Point defects in crystals that contain oxygen: change in volume per atom and maximum atomic spin moment

For each of 6 point defects in crystals that contain oxygen, the change in volume per atom and maximum atomic spin moment were calculated with CAM-B3LYP in the unnamed plane-wave code and entered in the table below.

| crystal | crystal structure | defect | change in volume (%) | max. spin moment of an atom (μB) |
|---|---|---|---|---|
| SrBi2O6 | P-31m | Ge-doped, cell of 27 atoms | -3.16 | 0.2 |
| HfO2 | P4_2/nmc | 12.5% W | -1.59 | 1.1 |
| Ta2O5 | Cmmm | Pd-doped, cell of 28 atoms | -0.78 | 0.4 |
| WO3 | P4/ncc | Ru-doped, cell of 32 atoms | -0.77 | 1.0 |
| GeO2 | P4_12_12 | Cu-doped, cell of 24 atoms | -0.73 | 1.1 |
| NiO | R-3m | S-doped, cell of 28 atoms | 4.26 | 1.7 |

S-doped NiO shows the largest change in volume per atom in the table (4.26 %), Ge-doped SrBi2O6 the smallest (-3.16 %). The change in volume per atom and the maximum atomic spin moment broadly go together: crystals whose change in volume per atom is larger mostly have a larger maximum atomic spin moment. Ru-doped WO3 and HfO2 with 12.5% W do not fit the pattern. With -0.77 %, Ru-doped WO3 has a larger change in volume per atom than HfO2 with 12.5% W with -1.59 %, yet the maximum atomic spin moment of Ru-doped WO3 (1.0 μB) is smaller than that of HfO2 with 12.5% W (1.1 μB).